Crystals that contain arsenic: calculated transverse speed of sound, bulk modulus, density and shear modulus

What follows is a table of 14 crystals that contain arsenic together with their transverse speed of sound, bulk modulus, density and shear modulus, each value calculated with PET-OMAD-S in UPET.

\begin{tabular}{lrrrrr}
\hline
crystal & structure & transverse speed of sound (km/s) & bulk modulus (GPa) & density (g/cm³) & shear modulus (GPa) \\
\hline
TaNbWMoAs8 & Cm & 2.936 & 138.8 & 9.285 & 80 \\
Sn4SbAs3 & Pm-3m & 2.001 & 64.6 & 6.939 & 28 \\
LiLaCdSbAs & Pmmm & 1.853 & 51.8 & 6.473 & 22 \\
AlGaBiAs & I2\_12\_12\_1 & 2.148 & 51.1 & 5.878 & 27 \\
In2SbAs & Pmm2 & 1.904 & 45.9 & 5.655 & 20 \\
BAs & wurtzite & 4.504 & 141.0 & 5.213 & 106 \\
AlIn7Sb3As2P3 & Pm & 2.157 & 53.0 & 5.212 & 24 \\
Ga3In3Sb2AsP3 & Cm & 2.338 & 56.9 & 5.178 & 28 \\
Ba2Mg4BiAs3 & Cm & 2.429 & 41.7 & 4.747 & 28 \\
ScAl2B5As8 & Cm & 3.043 & 79.8 & 4.656 & 43 \\
Al2Ga2SbAs3 & Pmm2 & 2.731 & 60.6 & 4.628 & 35 \\
AlBAsN & R3m & 4.541 & 146.8 & 4.257 & 88 \\
Al5Sb4As & R3m & 2.667 & 53.5 & 4.157 & 30 \\
Mg3Sb2As2P2 & P-42m & 1.226 & 49.5 & 3.705 & 6 \\
\hline
\end{tabular}

Of the crystals in the table, TaNbWMoAs8 has the highest density, at 9.285 g/cm³, and Mg3Sb2As2P2 the lowest density, at 3.705 g/cm³. Sorting the table by transverse speed of sound does not bring the density into any recognisable order.